The table below lists the elastic constant C44, elastic constant C13 and band gap of 16 crystals of space group P-6m2 that contain oxygen, all calculated with PBE in the unnamed code.

```
crystal    C44 (GPa)  C13 (GPa)  band gap (eV)
GaInAg2O4       13.7         73           0.31
GaInCu2O4       23.6         96           0.32
Sc2InCuO4       28.1         67           0.00
Ga2InCuO4       36.8         63           0.00
ZnCdO2          41.6         88           0.00
Al2InCuO4       44.6         54           0.00
ZnIn2SiO6       51.2         82           0.00
YGaIn2O6        54.6         91           1.31
ZnIn2GeO6       56.1         95           0.00
CaZnO2          61.2         65           0.77
ScGaIn2O6       72.5        102           1.72
ScAlIn2O6       78.0        104           2.06
ScAlBi2O6       79.9        119           1.29
MgZnO2          81.9         95           1.22
Y2ScAlO6        97.4        118           3.14
Lu2ScAlO6       97.5        121           2.93
```

Compare YGaIn2O6 with ScAlBi2O6. Their band gaps are almost equal, 1.31 eV and 1.29 eV, while their elastic constants C13 differ clearly: 91 GPa against 119 GPa. On the whole, a larger band gap goes with a higher elastic constant C13 in this table. Check CaZnO2 and ZnIn2GeO6 for yourself. CaZnO2 has the larger band gap (0.77 eV, against 0.00 eV for ZnIn2GeO6), yet its elastic constant C13 (65 GPa) is lower than that of ZnIn2GeO6 (95 GPa). Another exception is found when we compare YGaIn2O6 with GaInCu2O4. The band gap of YGaIn2O6 is larger, 1.31 eV against 0.32 eV, but its elastic constant C13 is lower: 91 GPa for YGaIn2O6 and 96 GPa for GaInCu2O4. Averaged over the 6 crystals that contain scandium, the band gap is 1.86 eV, against 0.39 eV for the remaining crystals.